### Table of distance to the site's neighbours and change in volume per atom for point defects in crystals that contain selenium

Here we compare 6 point defects in crystals that contain selenium. We calculate their distance to the site's neighbours and change in volume per atom with PBE+D3(BJ), using VASP 6.6.1.

| crystal | crystal structure | defect | mean distance to neighbours (Å) | change in volume (%) |
|---|---|---|---|---|
| ReMo3Se4S4 | Pm | 25% Br | 2.85 | 4.69 |
| WMoSeS3 | P3m1 | 3.7% Bi | 2.83 | 1.81 |
| Sn4Se5S3 | Cm | 12.5% Bi | 2.83 | 1.00 |
| ZrSeS | P3m1 | As-doped, cell of 27 atoms | 2.69 | -1.45 |
| WMoTeSe3 | P3m1 | V-doped, cell of 24 atoms | 2.49 | -0.78 |
| Mo2SeS3 | Pmn2_1 | 8.33% P | 2.42 | -1.29 |

On the whole, the crystals with the larger distance to the site's neighbours also have the larger change in volume per atom. As-doped ZrSeS and V-doped WMoTeSe3 break the tendency. The distance to the site's neighbours is larger for As-doped ZrSeS (2.69 Å, against 2.49 Å), while the change in volume per atom is smaller for As-doped ZrSeS (-1.45 %, against -0.78 %). Of all entries, ReMo3Se4S4 with 25% Br shows the largest change in volume per atom (4.69 %), while As-doped ZrSeS shows the smallest change in volume per atom (-1.45 %).